## Density and volume per atom computed for crystals of the Cu3Au type that contain palladium

The table below gives the density and volume per atom of 19 crystals of the Cu3Au type that contain palladium. All values come from MACE-MPA-0 calculations carried out in MACE.

\begin{tabular}{lrr}
\hline
crystal & density (g/cm³) & volume per atom (Å³) \\
\hline
Ag3Pd & 10.354 & 17.241 \\
VPd3 & 10.273 & 14.960 \\
PdRh3 & 11.931 & 14.445 \\
PdPt3 & 18.480 & 15.538 \\
LuPd3 & 11.823 & 17.354 \\
AlPd3 & 9.553 & 15.046 \\
PdRu3 & 11.986 & 14.188 \\
Pd3Pt & 13.845 & 15.422 \\
Cu3Pd & 9.547 & 12.917 \\
Pd3Rh & 11.612 & 15.093 \\
Fe3Pd & 8.753 & 12.994 \\
Pd3Ir & 14.204 & 14.948 \\
Li3Pd & 3.515 & 15.027 \\
AgPd3 & 11.093 & 15.985 \\
PdIr3 & 19.539 & 14.513 \\
MnPd3 & 10.089 & 15.397 \\
Ti3Pd & 6.352 & 16.341 \\
HfPd3 & 12.832 & 16.103 \\
Ni3Pd & 9.671 & 12.126 \\
\hline
\end{tabular}

Across the table, the volume per atom and the density vary without a recognizable pattern. A simple relation connects density with composition and structure. The mean atomic mass in u, divided by the volume per atom in Å³, gives the density once the result is multiplied by 1.6605 to convert it to g/cm³. PdRh3 and PdIr3 have nearly the same volume per atom, 14.445 Å³ and 14.513 Å³, yet their density differs clearly: 11.931 g/cm³ against 19.539 g/cm³.